**Results: distance to the site's neighbours and change in volume per atom of point defects in crystals that contain nitrogen**

This page collects the distance to the site's neighbours and change in volume per atom of 10 point defects in crystals that contain nitrogen, as calculated with WC in Quantum ESPRESSO.

```
crystal   crystal structure    defect  mean distance to neighbours (Å)  change in volume (%)
WN                  WC type    25% La                             2.43                 17.11
VN                NiAs type     25% S                             2.33                 11.86
CrFeN2                 P3m1     25% S                             2.20                  8.47
NbN               NiAs type     25% F                             2.53                  8.22
HfN               rock salt    25% Sn                             2.30                  5.91
WMoN2                  P3m1   12.5% S                             2.49                  4.96
TiN               rock salt  12.5% Nb                             2.15                  1.78
Mg6SbPN2             P4/mmm     25% O                             2.17                  1.08
HfNb5N6               P-6m2   16.7% C                             2.19                  1.03
MgCN2              P6_3/mmc     25% B                             1.33                  0.14
```

There is a general tendency here: where the distance to the site's neighbours is larger, the change in volume per atom is usually larger as well. Comparing WMoN2 with 12.5% S and CrFeN2 with 25% S shows an exception. The distance to the site's neighbours is larger for WMoN2 with 12.5% S (2.49 Å) than for CrFeN2 with 25% S (2.20 Å). The change in volume per atom, however, is smaller for WMoN2 with 12.5% S (4.96 %) than for CrFeN2 with 25% S (8.47 %). The distance to the site's neighbours is largest for NbN with 25% F and smallest for MgCN2 with 25% B, at 2.53 Å and 1.33 Å respectively. The distance to the site's neighbours of CrFeN2 with 25% S and of Mg6SbPN2 with 25% O is nearly identical, at 2.20 Å and 2.17 Å, yet the change in volume per atom is 8.47 % for CrFeN2 with 25% S and 1.08 % for Mg6SbPN2 with 25% O.